**Volume per atom, density and formation energy across a set of crystals of space group P3m1**

Using CP2K 2026.2 with LDA, the volume per atom, density and formation energy were calculated for 10 crystals of space group P3m1. The table below shows what came out.

```
crystal       volume per atom (Å³)  density (g/cm³)  formation energy (eV/atom)
Al2AsN                        15.5            3.823                       -0.69
AlGaAsN                       15.8            4.892                       -0.50
YGa2B3As6                     16.7            5.893                        0.07
VAsCl                         17.4            5.146                       -0.66
In4SbAsN2                     22.0            6.446                        0.10
AlInP2                        22.3            3.786                       -0.40
AlBSb2                        22.7            5.152                        0.30
Mg6SeS5                       23.0            2.319                       -1.39
Ga2In2BiSbP2                  26.9            5.875                       -0.01
In3SbAsP                      28.7            5.526                       -0.14
```

Sorting the crystals by volume per atom does not bring any order into the formation energy. In this table, the two properties are not clearly related. Looking only at the volume per atom, we could hardly tell AlBSb2 (22.7 Å³) from Mg6SeS5 (23.0 Å³). Their formation energy, however, is clearly different, with 0.30 eV/atom for AlBSb2 and -1.39 eV/atom for Mg6SeS5. Taking the mean volume per atom over the 3 crystals that contain phosphorus gives 26.0 Å³. For the remaining crystals, the mean is 19.0 Å³. The crystal with the largest volume per atom is In3SbAsP (28.7 Å³), and the one with the smallest volume per atom is Al2AsN (15.5 Å³).

It is worth keeping in mind that these calculations do not show whether every crystal here can be made. Some are known only on paper.